Listed here are 9 crystals of space group C2/m together with their mean nearest-neighbour distance and minimum optical phonon frequency. The values come from PBEsol calculations run in the unnamed code.

| crystal | mean nearest-neighbour distance (Å) | min. optical phonon at Γ (cm⁻¹) |
|---|---|---|
| Sc4AlN5 | 2.17 | 205.2 |
| Sc4GaN5 | 2.19 | 115.4 |
| Ga4Ni3 | 2.40 | 86.5 |
| Ba3IrO6 | 2.14 | 68.1 |
| Nb4Ag2O11 | 1.89 | 55.5 |
| CdSn5Se6 | 2.89 | 40.4 |
| In3Ag2 | 2.90 | 33.9 |
| KNbO3 | 2.08 | 27.4 |
| Sc4BN5 | 2.06 | −602.5 |

At 205.2 cm⁻¹, the minimum optical phonon frequency of Sc4AlN5 is the highest in the set. At the other end is Sc4BN5, with −602.5 cm⁻¹. The minimum optical phonon frequency does not follow the mean nearest-neighbour distance in any clear way across this set. A similar mean nearest-neighbour distance does not mean a similar minimum optical phonon frequency. For KNbO3 and Sc4BN5, the mean nearest-neighbour distance is 2.08 Å and 2.06 Å, while the minimum optical phonon frequency is 27.4 cm⁻¹ and −602.5 cm⁻¹. The minimum optical phonon frequency changes direction along the group series Sc4BN5 −602.5 cm⁻¹, Sc4AlN5 205.2 cm⁻¹, Sc4GaN5 115.4 cm⁻¹. A negative entry among these phonon frequencies marks an imaginary frequency. Where one appears, the structure is not stable in the form shown.